All 6 crystals of space group P4/mmm in the table were run with r2SCAN in the unnamed code, and the columns give Fermi velocity, basal-plane product of resistivity and mean free path, longitudinal speed of sound and basal-plane Drude plasma energy.

```
crystal  mean Fermi velocity (×10⁵ m/s)  basal-plane product of resistivity and mean free path (×10⁻¹⁶ Ω m²)  longitudinal speed of sound (km/s)  basal-plane Drude plasma energy (eV)
AlCo2Mo                           4.594                                                               11.747                                7.24                                 5.091
NbIr                              6.445                                                                5.814                                5.31                                 7.906
AgRh3                             4.085                                                                5.694                                5.31                                 6.698
HfTaC2                            8.508                                                               10.223                                6.52                                 6.568
TiVC2                             4.595                                                               10.139                               10.32                                 4.819
NbW3                              8.070                                                                9.919                                5.24                                 6.951
```

TiVC2 has the highest longitudinal speed of sound here (10.32 km/s), and NbW3 the lowest (5.24 km/s). By and large, the longitudinal speed of sound is lower for crystals whose basal-plane Drude plasma energy is higher. Compare NbIr with NbW3: NbIr has the higher basal-plane Drude plasma energy, 7.906 eV against 6.951 eV, while its longitudinal speed of sound of 5.31 km/s is higher than the 5.24 km/s of NbW3.